# Crystals that contain tin: elastic constant C44, elastic constant C33, elastic constant C11 and minimum optical phonon frequency

The data set covers 16 crystals that contain tin. Their elastic constant C44, elastic constant C33, elastic constant C11 and minimum optical phonon frequency are computed values, from PET-OMat-S calculations run in UPET 0.3.1.

| crystal | C44 (GPa) | C33 (GPa) | C11 (GPa) | min. optical phonon at Γ (cm⁻¹) |
|---|---|---|---|---|
| Sn2PbTe2Se (P3m1) | 17.30 | 29.9 | 58 | 32.7 |
| GeSnSeS (R3m) | 27.35 | 35.5 | 76 | 62.7 |
| InCuSn2 (P-3m1) | 17.42 | 41.2 | 68 | 61.5 |
| In3Pd3Sn2 (R3m) | 11.96 | 45.8 | 75 | 37.6 |
| NdSn2Pb (P4/mmm) | 21.42 | 60.7 | 61 | 57.8 |
| SrSi2Sn2 (P-3m1) | 31.85 | 65.0 | 73 | 77.4 |
| CaHfAg2Sn4 (P4/mmm) | 17.71 | 83.3 | 80 | 47.3 |
| Li6CoSn2 (P-62m) | 11.35 | 86.7 | 59 | −28.7 |
| Sn4Te3Se (P4/mmm) | 9.85 | 104.2 | 65 | −65.2 |
| AgAu4PdSn2 (R3m) | 4.07 | 122.4 | 122 | 20.0 |
| AgPd2Sn2 (P3m1) | 22.88 | 143.4 | 135 | 73.7 |
| LuCo2GeSn (I4mm) | 53.80 | 156.5 | 156 | 83.1 |
| Si3Ge3SnC (R3m) | 38.93 | 156.9 | 152 | 77.0 |
| NiPd2Sn (P4/mmm) | 67.38 | 209.6 | 206 | 104.1 |
| AgPdPt4Sn2 (R3m) | 6.41 | 219.8 | 209 | 27.4 |
| In2Pd9Sn (P-3m1) | 34.65 | 225.5 | 212 | 58.5 |

NiPd2Sn has the highest minimum optical phonon frequency of all entries, at 104.1 cm⁻¹. At the other end is Sn4Te3Se, with −65.2 cm⁻¹. As a rule, though not without exception, a higher elastic constant C44 is accompanied by a higher minimum optical phonon frequency in this set. The trend does not hold for In2Pd9Sn and AgPd2Sn2. Although In2Pd9Sn has the higher elastic constant C44 of the two (34.65 GPa versus 22.88 GPa), its minimum optical phonon frequency of 58.5 cm⁻¹ is lower than that of AgPd2Sn2 (73.7 cm⁻¹). Splitting the table, the 3 crystals that contain selenium average 10.1 cm⁻¹ in minimum optical phonon frequency, and the remainder 53.6 cm⁻¹.

Phonon frequencies are listed as real numbers, with imaginary frequencies recorded as negative values. Any negative value therefore marks a structure that is not stable in this form.